## Crystals of two elements: density and volume per atom

The values in this table are calculated density and volume per atom for 11 crystals of two elements, obtained with SevenNet-l3i5+D3(BJ) as implemented in SevenNet.

```
crystal    structure  density (g/cm³)  volume per atom (Å³)
SnO2          P3_121             5.14                  16.2
MgTe       NiAs type             4.95                  25.5
SnC         wurtzite             6.84                  15.9
NaN3          P4/mmm             2.02                  13.4
ZnO         wurtzite             5.56                  12.2
BeSe           P-3m1             4.00                  18.3
In2O3            R3m             6.70                  13.8
Y2O3           P-3m1             5.50                  13.6
GaSb        wurtzite             5.67                  28.0
CdS      zinc blende             4.75                  25.2
AlN         wurtzite             3.27                  10.4
```

Sorting the crystals by volume per atom reveals no clear pattern in the density. Density is the mean atomic mass divided by the volume per atom. With mass in u and volume in Å³, multiplying by 1.6605 gives g/cm³. Although their volumes per atom are close (13.4 Å³ for NaN3, 13.6 Å³ for Y2O3), the density of NaN3 is 2.02 g/cm³ and that of Y2O3 is 5.50 g/cm³. The density is highest for SnC (6.84 g/cm³) and lowest for NaN3 (2.02 g/cm³).